### Table of Debye temperature, Young's modulus and formation energy for crystals of space group Pmm2

For 12 crystals of space group Pmm2 I calculated the Debye temperature, Young's modulus and formation energy with SevenNet-l3i5 in SevenNet. The results are in the table that follows.

\begin{tabular}{lrrr}
\hline
crystal & elastic Debye temperature (K) & Young's modulus (GPa) & formation energy (eV/atom) \\
\hline
GaAg6Sb & 131.6 & 28.41 & 0.006 \\
CuAg5Sn2 & 144.1 & 34.09 & 0.009 \\
Al3GaSb2As2 & 262.1 & 61.33 & -0.282 \\
Al3BSb2As2 & 283.6 & 66.43 & -0.080 \\
HfTi2Pb3O9 & 257.7 & 75.05 & -2.397 \\
Ti2SnPb3O9 & 274.4 & 77.99 & -2.006 \\
Ta5NbHgSn & 202.3 & 103.85 & 0.051 \\
SrCaZr2O6 & 438.2 & 125.18 & -3.165 \\
BaSrZr2O6 & 489.4 & 188.04 & -3.213 \\
MnFe2Ni5Pd4 & 391.8 & 192.89 & -0.057 \\
TaMoC2 & 541.0 & 373.33 & -0.173 \\
VWCN & 620.4 & 457.47 & -0.551 \\
\hline
\end{tabular}

In general, a higher Young's modulus goes with a higher Debye temperature in this set, with some exceptions. I find that Ta5NbHgSn and Al3BSb2As2 break the tendency. Ta5NbHgSn has the higher Young's modulus (103.85 GPa to 66.43 GPa), while its Debye temperature, 202.3 K, is lower than that of Al3BSb2As2, 283.6 K. I split the table into the 3 crystals that contain antimony and the remainder. The mean Young's modulus is 52.06 GPa in the first group and 180.88 GPa in the second. VWCN has the highest Young's modulus in the table, at 457.47 GPa, and GaAg6Sb the lowest Young's modulus, at 28.41 GPa.